I calculated the work function and surface energy of 9 films that contain palladium with PBE in CP2K 2026.2 and list the results in the table below.

| crystal | crystal structure | film | work function (eV) | surface energy (J/m²) |
|---|---|---|---|---|
| NiPdBiSb(11-20) | P3m1 | 4.1 Å | 4.02 | 0.522 |
| LaPd2Sb2(100) | P4/nmm | 9.4 Å | 4.11 | 0.686 |
| PdPtGe2(100) | Pmn2_1 | 3.7 Å | 4.60 | 0.778 |
| AlNiPdBi(100) | Pmn2_1 | 4.2 Å | 4.20 | 0.977 |
| PdSn(100) | Pnma | 6.2 Å | 4.23 | 0.998 |
| PdPtSiGe(100) | Pmn2_1 | 5.4 Å | 4.54 | 1.254 |
| TiPdSi2(010) | Pmc2_1 | 14.4 Å | 4.64 | 1.319 |
| PdPtSi2(010) | P2_1/m | 5.4 Å | 4.71 | 1.390 |
| NiPdB(100) | Pmn2_1 | 4.6 Å | 4.78 | 2.066 |

At the upper end of the surface energy values lies NiPdB(100) with 2.066 J/m². At the lower end lies NiPdBiSb(11-20) with 0.522 J/m². A larger work function mostly goes along with a higher surface energy in this set. An exception: PdPtGe2(100) has a larger work function than PdSn(100) (4.60 eV against 4.23 eV), yet its surface energy of 0.778 J/m² is lower than the 0.998 J/m² of PdSn(100).